## Computed band gaps for crystals that contain indium

This table contains band gaps of 7 crystals that contain indium, computed at the r2SCAN+rVV10 level with VASP. Before these calculations, the structures were relaxed with PBEsol. Values of mean atomic mass are taken from the formula and were not calculated.

| crystal | structure | band gap (eV) | mean atomic mass (u) |
|---|---|---|---|
| ScInO3 | P6_3/mmc | 2.910 | 41.6 |
| AlIn2P3 | Cc | 1.908 | 58.3 |
| RbInTe2 | I4/mcm | 1.387 | 113.9 |
| AlGaIn2N4 | I-4 | 1.363 | 47.8 |
| InSb | Cmcm | 0.000 | 118.3 |
| InCu2Ag | F-43m | 0.000 | 87.4 |
| YbInAu2 | Heusler | 0.000 | 170.5 |

Where the mean atomic mass is higher, the band gap is usually smaller. Not all crystals follow this pattern. For AlIn2P3, the mean atomic mass is 58.3 u and thus higher than the 47.8 u of AlGaIn2N4, while the band gap of AlIn2P3 (1.908 eV) is larger than that of AlGaIn2N4 (1.363 eV).